# Calculated distance to the site's neighbours and density of states near the Fermi level of point defects in crystals that contain tungsten

Using the unnamed code with r2SCAN, we computed distance to the site's neighbours and density of states near the Fermi level for 7 point defects in crystals that contain tungsten. The values follow.

```
crystal    crystal structure                            defect  mean distance to neighbours (Å)  DOS within 0.4 eV of the Fermi level (states/eV per atom)
WSi2                  I4/mmm        Ti-doped, cell of 27 atoms                            2.657                                                       0.12
WP2                   Cmc2_1                           4.17% C                            1.879                                                       0.19
WMoSi2Ge2               Amm2        Zr-doped, cell of 36 atoms                            2.721                                                       0.22
W2N3                       –  O-doped, sheet, cell of 35 atoms                            2.063                                                       0.30
WMo                CsCl type                          6.25% Pb                            2.843                                                       0.46
W                        bcc        Re-doped, cell of 32 atoms                            2.738                                                       0.51
Ta2NbW5                 P2/m                            25% Hf                            2.816                                                       0.64
```

WMo with 6.25% Pb shows the largest distance to the site's neighbours here (2.843 Å), while WP2 with 4.17% C shows the smallest (1.879 Å). Broadly, a crystal with a higher density of states near the Fermi level also has a larger distance to the site's neighbours. Compared with Ti-doped WSi2, WP2 with 4.17% C has a higher density of states near the Fermi level (0.19 states/eV per atom, 0.12 states/eV per atom) and still a smaller distance to the site's neighbours (1.879 Å, 2.657 Å).